This brief covers 12 crystals that contain indium. Their band gap and effective hole mass were calculated with PBEsol, run in FLEUR. The crystal structures had been relaxed beforehand with PBE. Unlike the other columns, the mean atomic mass comes from the formula alone.

\begin{tabular}{lrrrr}
\hline
crystal & structure & band gap (eV) & hole mass (mₑ) & mean atomic mass (u) \\
\hline
KInTe2 & I4/mcm & 0.96 & 0.63 & 102.28 \\
LiInTe2 & I4/mcm & 0.41 & 0.43 & 94.24 \\
ScInN2 & P-3m1 & 0.65 & 0.42 & 46.95 \\
ScInN2 & R3m & 1.16 & 0.94 & 46.95 \\
GaInO3 & P6\_3/mmc & 1.22 & 1.60 & 46.51 \\
AlInCdO4 & R3m & 0.86 & 2.71 & 45.46 \\
AlGaInN3 & Imm2 & 1.05 & 0.55 & 42.26 \\
AlGaInN3 & P3m1 & 1.18 & 0.70 & 42.26 \\
ScInO3 & R-3c & 1.82 & 0.76 & 41.55 \\
Sc2AlInN4 & Pmmm & 0.80 & 0.33 & 35.97 \\
Sc7InN8 & P2/m & 0.35 & 0.42 & 33.85 \\
Al3InO6 & R3 & 3.42 & 2.26 & 29.18 \\
\hline
\end{tabular}

Where the effective hole mass is larger, the band gap is mostly larger too. AlInCdO4 and AlGaInN3 (P3m1) run against this: AlInCdO4 has the larger effective hole mass (2.71 mₑ against 0.70 mₑ), yet its band gap is smaller, 0.86 eV against 1.18 eV. Values of effective hole mass range from 0.33 mₑ for Sc2AlInN4 to 2.71 mₑ for AlInCdO4. The 4 crystals that contain oxygen have a mean effective hole mass of 1.83 mₑ, against 0.55 mₑ for the others.